This entry covers 11 crystals that contain lanthanum. Their volume per atom, density and formation energy were calculated with PBE, using VASP. Unlike the other columns, the mean atomic mass follows directly from the formula.

\begin{tabular}{lrrrrr}
\hline
crystal & structure & volume per atom (Å³) & mean atomic mass (u) & density (g/cm³) & formation energy (eV/atom) \\
\hline
LaIr3SiGe & P6/mmm & 17.6 & 136 & 12.859 & -0.807 \\
LaPtGe & I4\_1md & 23.3 & 136 & 9.645 & -1.097 \\
La2InCu & P4/mmm & 27.7 & 114 & 6.835 & -0.319 \\
LaLuO3 & C2/m & 14.8 & 72 & 8.096 & -3.490 \\
CaLaBi2O6 & Fm-3m & 17.1 & 69 & 6.735 & -1.622 \\
La2Be3As2P2 & Amm2 & 23.3 & 57 & 4.098 & -0.635 \\
LaGaIn2O6 & R3 & 13.1 & 53 & 6.749 & -2.061 \\
KNaLa2Sn4O12 & Pmm2 & 13.8 & 50 & 6.074 & -2.093 \\
LaTaGe2O8 & I-4m2 & 13.1 & 49 & 6.246 & -2.257 \\
LaYNb2O8 & P2 & 13.2 & 45 & 5.663 & -3.189 \\
LiLaRu2O6 & P4/mmm & 12.1 & 44 & 6.102 & -1.652 \\
\hline
\end{tabular}

La2InCu has the highest formation energy in the table, at -0.319 eV/atom. LaLuO3 has the lowest, at -3.490 eV/atom. The volume per atom and the formation energy tend to rise together. Some crystals do not follow this. LaLuO3 has a larger volume per atom than LiLaRu2O6, at 14.8 Å³ against 12.1 Å³. Yet its formation energy is lower, at -3.490 eV/atom against -1.652 eV/atom. Averaged over the 7 crystals that contain oxygen, the formation energy is -2.338 eV/atom. Averaged over all others, it is -0.715 eV/atom.